Table of computed c-axis Drude plasma energy, c-axis product of resistivity and mean free path and mean nearest-neighbour distance for crystals that contain aluminium

This table collects the calculated c-axis Drude plasma energy, c-axis product of resistivity and mean free path and mean nearest-neighbour distance of 7 crystals that contain aluminium. The unnamed code serves for all calculations, which use r2SCAN.

| crystal | c-axis Drude plasma energy (eV) | c-axis product of resistivity and mean free path (×10⁻¹⁶ Ω m²) | mean nearest-neighbour distance (Å) |
|---|---|---|---|
| AlWN2 (P3m1) | 3.776 | 7.8 | 1.89 |
| Al2Ni (P-3m1) | 6.506 | 8.9 | 2.46 |
| Al3NiCu2 (P-3m1) | 6.411 | 12.9 | 2.50 |
| Al3PtRu2 (P4/mmm) | 4.423 | 22.8 | 2.57 |
| Al2Mo (P4/mmm) | 3.651 | 17.5 | 2.66 |
| TaAl3Ag2 (P4mm) | 3.881 | 19.2 | 2.81 |
| BaAlGe (P-6m2) | 2.449 | 42.5 | 2.88 |

With 2.88 Å, BaAlGe reaches the largest mean nearest-neighbour distance of the set. AlWN2 marks the other end with 1.89 Å. The c-axis product of resistivity and mean free path and the mean nearest-neighbour distance follow a common trend: where the c-axis product of resistivity and mean free path is larger, the mean nearest-neighbour distance is usually larger too. The trend does not hold for Al3PtRu2 and Al2Mo. Although the c-axis product of resistivity and mean free path of Al3PtRu2 is larger (22.8 ×10⁻¹⁶ Ω m² against 17.5 ×10⁻¹⁶ Ω m²), its mean nearest-neighbour distance is smaller (2.57 Å against 2.66 Å).